Consider the following 17 crystals with the half-Heusler structure. Their formation energy, lattice parameter a and band gap were calculated using ABINIT at the PBE level, and the results are given in the table.

| crystal | formation energy (eV/atom) | a (Å) | band gap (eV) |
|---|---|---|---|
| TiNF | −1.84 | 4.9265 | 1.58 |
| ZnHF | −0.76 | 4.9576 | 2.07 |
| HfNF | −2.33 | 5.1707 | 3.93 |
| NaLiO | −1.37 | 5.2068 | 2.96 |
| NaCuO | −0.42 | 5.3483 | 0.00 |
| HgHF | −0.27 | 5.5101 | 0.77 |
| NaAgO | −0.49 | 5.6993 | 0.00 |
| MnPtAs | −0.32 | 6.0167 | 0.00 |
| KNaO | −1.02 | 6.1005 | 1.70 |
| ZrCoSb | −0.74 | 6.1008 | 1.06 |
| NaInO | −0.62 | 6.1281 | 0.00 |
| NaLiS | −1.14 | 6.2275 | 3.04 |
| ZrCoBi | −0.41 | 6.2284 | 0.99 |
| MnPtSn | −0.36 | 6.2337 | 0.00 |
| MnPtSb | −0.39 | 6.2430 | 0.00 |
| AlInAu | −0.25 | 6.3738 | 0.00 |
| AlInHg | 0.16 | 6.7110 | 0.00 |

No crystal in the table exceeds the lattice parameter a of AlInHg, which is 6.7110 Å, and none falls below that of TiNF, which is 4.9265 Å. The lattice parameter a and the formation energy broadly rise together: the crystals with a larger lattice parameter a are, for the most part, those with a higher formation energy. Compare NaLiS with NaCuO: NaLiS has the larger lattice parameter a, 6.2275 Å as against 5.3483 Å, and yet its formation energy (−1.14 eV/atom) is lower than that of NaCuO (−0.42 eV/atom). Averaged over the 4 crystals that contain fluorine, the lattice parameter a comes to 5.1412 Å, compared with 6.0475 Å for the rest. TiNF and ZnHF have almost the same lattice parameter a, 4.9265 Å and 4.9576 Å, but clearly different formation energies: −1.84 eV/atom and −0.76 eV/atom.